Outward shift of the neighbours and defect formation energy of titanium vacancies in crystals that contain oxygen

For 11 titanium vacancies in crystals that contain oxygen, the outward shift of the neighbours and defect formation energy were calculated with PBE using Quantum ESPRESSO. The values are given below.

| crystal | crystal structure | defect | mean outward shift of neighbours (Å) | defect formation energy (eV) |
|---|---|---|---|---|
| TiO | P-62m | Ti vacancy (3-fold site), cell of 35 atoms | 0.024 | 2.89 |
| ZrTi2O | Cmmm | Ti vacancy, cell of 31 atoms | 0.056 | 1.84 |
| SrTiO3 | I4/mcm | Ti vacancy, cell of 29 atoms | 0.074 | 14.60 |
| KLaTi2O6 | Amm2 | Ti vacancy, cell of 29 atoms | 0.147 | 14.23 |
| TiSiO4 | I-4 | Ti vacancy, cell of 23 atoms | 0.156 | 16.61 |
| BaSrTi2O6 | P4mm | Ti vacancy (5-fold site), cell of 29 atoms | 0.161 | 14.28 |
| TiIrO4 | Pmmm | Ti vacancy (site 1 of 2), cell of 23 atoms | 0.177 | 10.81 |
| TiVO4 | Cmmm | Ti vacancy, cell of 23 atoms | 0.191 | 7.66 |
| ZrTiO4 | I-4m2 | Ti vacancy, cell of 29 atoms | 0.201 | 14.90 |
| BaTiO3 | Amm2 | Ti vacancy, cell of 29 atoms | 0.223 | 13.87 |
| ZrTi2Pb3O9 | Pmm2 | Ti vacancy, cell of 29 atoms | 0.341 | 12.44 |

The smallest outward shift of the neighbours is obtained for the Ti vacancy in TiO (0.024 Å) and the largest outward shift of the neighbours for the Ti vacancy in ZrTi2Pb3O9 (0.341 Å). The values of defect formation energy show no clear dependence on outward shift of the neighbours here.